**Minimum direct gaps for a set of crystals with the wurtzite structure**

Listed are 15 crystals with the wurtzite structure and their minimum direct gaps. The calculations used MS2 and were carried out in GPAW 26.7.0. The crystal structures were relaxed beforehand with PBEsol. Unlike the other columns, the mean atomic mass needs no calculation. The formula fixes it.

| crystal | minimum direct gap (eV) | mean atomic mass (u) |
|---|---|---|
| ZnO | 0.73 | 41 |
| CdSe | 1.00 | 96 |
| SiGe | 1.03 | 50 |
| CdTe | 1.05 | 120 |
| AlSb | 1.48 | 74 |
| GaP | 1.87 | 50 |
| GaN | 2.06 | 42 |
| AlAs | 2.31 | 51 |
| ZnS | 2.67 | 49 |
| AlP | 3.04 | 29 |
| MgSe | 3.39 | 52 |
| MgO | 3.76 | 20 |
| SiC | 4.39 | 20 |
| AlN | 4.55 | 20 |
| BN | 9.02 | 12 |

The minimum direct gap mostly runs against the mean atomic mass. A higher mean atomic mass usually comes with a smaller minimum direct gap. Not every crystal fits. MgSe has the higher mean atomic mass (52 u, against 41 u for ZnO) but the larger minimum direct gap (3.39 eV, against 0.73 eV). Consider AlN 4.55 eV, AlP 3.04 eV, AlAs 2.31 eV, AlSb 1.48 eV. Each step down the group brings a fall in the minimum direct gap.